This table brings together 16 crystals of space group C2/m and reports their densities of states near the Fermi level, which we compute with LDA in GPAW. The structures we use had previously been relaxed with a different method, r2SCAN. The calculations play no part in the mean atomic mass, which the formula already gives. Calculations like these do not establish that every crystal here can be made. Several exist only on paper.

\begin{tabular}{lrr}
\hline
crystal & DOS within 0.2 eV of the Fermi level (states/eV per atom) & mean atomic mass (u) \\
\hline
Hf2NbWC4 & 0.32 & 85 \\
VP2 & 0.17 & 38 \\
VWSi4 & 0.33 & 58 \\
In2Se3 & 0.13 & 93 \\
Hf2Ti3N5 & 0.41 & 57 \\
Cu5Pt & 0.32 & 85 \\
Al4CuRu & 0.22 & 45 \\
Zr2HfTiN4 & 0.37 & 58 \\
Hf2TaWC4 & 0.32 & 96 \\
Nb5Ag3 & 0.87 & 99 \\
Nb2S5 & 0.09 & 49 \\
TaW6 & 0.38 & 183 \\
Si3Pb2 & 0.09 & 100 \\
Al5Ni & 0.38 & 32 \\
In2Pd3Bi2 & 0.43 & 138 \\
Hf2TiWC4 & 0.31 & 80 \\
\hline
\end{tabular}

The mean atomic mass varies from crystal to crystal without any evident link to the density of states near the Fermi level.